For 9 point defects in crystals that contain aluminium, the change in volume per atom and maximum gap near the Fermi level were calculated with PBEsol in the unnamed plane-wave code, and the table gathers the results.

| crystal | crystal structure | defect | change in volume (%) | max. gap near the Fermi level (eV) |
|---|---|---|---|---|
| AlGa3SbAsP2 | Aem2 | Si-doped, cell of 32 atoms | -0.5 | 0.4 |
| Al5In3P8 | Cm | Sb-doped, cell of 32 atoms | 2.3 | 1.2 |
| Y3Al2GaIn2N8 | Cm | Ca-doped, cell of 32 atoms | -0.3 | 1.4 |
| ScAl2InN4 | I-4 | Y-doped, cell of 32 atoms | 1.5 | 2.2 |
| Mg2AlAgS4 | I-42m | Zn-doped, cell of 40 atoms | -0.8 | 2.3 |
| MgAl2O4 | spinel | P-doped, cell of 56 atoms | 2.6 | 2.7 |
| YScAlInO6 | R3 | Si-doped, cell of 40 atoms | -1.1 | 2.8 |
| YAlO3 | Pnma | 4.17% P | 4.3 | 3.3 |
| AlN | wurtzite | 2.78% C | 0.5 | 3.4 |

In this table, change in volume per atom and maximum gap near the Fermi level show no clear relation. Of all the crystals listed, AlN with 2.78% C has the largest maximum gap near the Fermi level (3.4 eV) and Si-doped AlGa3SbAsP2 the smallest maximum gap near the Fermi level (0.4 eV). Averaged over the 3 crystals that contain oxygen, the maximum gap near the Fermi level comes to 2.9 eV. For the others it is 1.8 eV.